This table collects our PET-OMat-S results for the mean nearest-neighbour distance and formation energy of 9 crystals that contain copper. We run all calculations in UPET 0.3.1.

| crystal | structure | mean nearest-neighbour distance (Å) | formation energy (eV/atom) |
|---|---|---|---|
| Fe3Cu | Cmmm | 2.474 | 0.1373 |
| CuAu3 | Cu3Au type | 2.856 | -0.0332 |
| Al5Cu4Ag | C2/m | 2.500 | -0.1702 |
| Mg3Cu3Bi4 | P-43m | 2.791 | 0.1686 |
| InCuPd2 | I4/mmm | 2.762 | -0.4123 |
| CoCuAgSn | R3m | 2.620 | 0.1633 |
| Ti2AlCu | Pmmm | 2.615 | -0.2346 |
| AlCuAg | C2/m | 2.609 | -0.0600 |
| Cu3Bi | Pmmn | 2.595 | 0.1381 |

Of all entries, Mg3Cu3Bi4 shows the highest formation energy (0.1686 eV/atom) and InCuPd2 the lowest formation energy (-0.4123 eV/atom). For these crystals, the mean nearest-neighbour distance tells us little about the formation energy: the two show no clear relation.